Listed are 11 crystals that contain tungsten together with their volume per atom and density. The numbers come from calculations with r2SCAN, run in VASP 6.6.1. The mean atomic mass column is derived from the formula and is not a computed property.

```
crystal    structure  volume per atom (Å³)  mean atomic mass (u)  density (g/cm³)
Mg6WSO12         R-3                10.084                  27.7              4.6
TiAl6W          C2/m                15.105                  49.2              5.4
Sr3WO6           R-3                16.115                  54.3              5.6
AlWC2           P3m1                12.621                  58.7              7.7
WMo6C7         P-6m2                10.390                  60.3              9.6
WMo3N4         P-3m1                10.059                  66.0             10.9
Ti2WGe6         C222                15.446                  79.5              8.5
WS2         P4_2/mnm                18.412                  82.7              7.5
WPb2O5          C2/m                17.671                  84.8              8.0
ZrHf2W3N6         P3                11.605                  90.3             12.9
TaWMo4          Cmmm                16.081                 124.8             12.9
```

The 3 crystals that contain molybdenum have a mean density of 11.1 g/cm³. The others average 7.5 g/cm³. As a rough rule in this set, the higher the mean atomic mass, the higher the density, with some pairs breaking the pattern. WS2 runs against this trend. Its mean atomic mass is higher than that of WMo6C7 (82.7 u against 60.3 u), yet its density is lower (7.5 g/cm³ against 9.6 g/cm³). The volume per atom of WS2 is 18.412 Å³, that of WMo6C7 only 10.390 Å³. This is why WS2 ends up less dense although its atoms are heavier, since density is mass per atom over volume per atom.